### Calculated minimum optical phonon frequency, maximum zone-centre phonon frequency without LO shift, density and mean nearest-neighbour distance of crystals of space group P3m1 that contain nitrogen

We calculated the minimum optical phonon frequency, maximum zone-centre phonon frequency without LO shift, density and mean nearest-neighbour distance of 14 crystals of space group P3m1 that contain nitrogen with SevenNet-0 as implemented in SevenNet 0.13.0, and the values are collected in the table.

| crystal | min. optical phonon at Γ (cm⁻¹) | max. phonon at Γ, no LO shift (cm⁻¹) | density (g/cm³) | mean nearest-neighbour distance (Å) |
|---|---|---|---|---|
| B2PN | 248.0 | 947.6 | 3.17 | 1.691 |
| Y2Al5BN8 | −142.9 | 1127.6 | 3.79 | 1.874 |
| AlBAsN | 160.8 | 786.2 | 4.17 | 1.784 |
| YScN2 | 196.4 | 495.6 | 4.30 | 2.224 |
| ScAlIn2N4 | 62.0 | 658.5 | 5.18 | 2.058 |
| AlGaInN3 | 93.4 | 709.3 | 5.50 | 1.965 |
| In3SbAsN | 24.0 | 440.4 | 5.83 | 2.461 |
| TiNbCN | 132.3 | 607.9 | 6.41 | 2.198 |
| NbVCN | 74.7 | 592.7 | 6.76 | 2.139 |
| TaNb3CN3 | 29.9 | 633.7 | 7.80 | 2.010 |
| ZrHfTiN3 | 103.0 | 541.1 | 8.88 | 2.214 |
| TaNbN2 | 66.2 | 640.8 | 9.40 | 1.962 |
| TiNbWN3 | 85.3 | 634.3 | 9.77 | 2.132 |
| HfTa2CN2 | 71.7 | 513.6 | 14.21 | 2.202 |

No clear relation between the minimum optical phonon frequency and the density was found in this table. Of the crystals in the table, B2PN had the highest minimum optical phonon frequency (248.0 cm⁻¹) and Y2Al5BN8 the lowest minimum optical phonon frequency (−142.9 cm⁻¹).

Imaginary frequencies were given as negative entries in the phonon table, and they showed that the structure was not stable as modelled.